# Bulk modulus and maximum atomic spin moment for a set of crystals that contain ruthenium

Using the unnamed code at the PBEsol level, we obtained the bulk modulus and maximum atomic spin moment of 11 crystals that contain ruthenium, as listed below.

| crystal | structure | bulk modulus (GPa) | max. spin moment of an atom (μB) |
|---|---|---|---|
| Al6Co3PtRu2 | P4/mmm | 199.8 | 0.25 |
| ZrRuN2 | P4/mmm | 290.3 | 0.35 |
| CoRu | P4/mmm | 301.4 | 0.37 |
| LaSc2RuO6 | R3 | 159.3 | 0.59 |
| Cu2AgRu | I-4m2 | 179.9 | 0.62 |
| Sr3ZrTiRuO9 | P3m1 | 180.2 | 1.03 |
| Ba2RuSnO6 | Fm-3m | 156.4 | 1.08 |
| Nb2CoRu | P4/mmm | 226.6 | 1.20 |
| Ca2LaRuO6 | R-3 | 127.6 | 1.50 |
| FeCoRuGe | F-43m | 228.4 | 2.85 |
| Mn2PtRuP2 | Pmn2_1 | 203.8 | 2.93 |

Within this set, the maximum atomic spin moment shows no evident dependence on the bulk modulus. Among the crystals listed, the highest bulk modulus is found for CoRu, at 301.4 GPa, while Ca2LaRuO6 has the lowest, at 127.6 GPa. Separating the 4 crystals that contain oxygen from the rest gives mean bulk moduli of 155.9 GPa and 232.9 GPa, respectively. The bulk modulus hardly distinguishes Nb2CoRu (226.6 GPa) from FeCoRuGe (228.4 GPa), but the maximum atomic spin moment does, at 1.20 μB and 2.85 μB.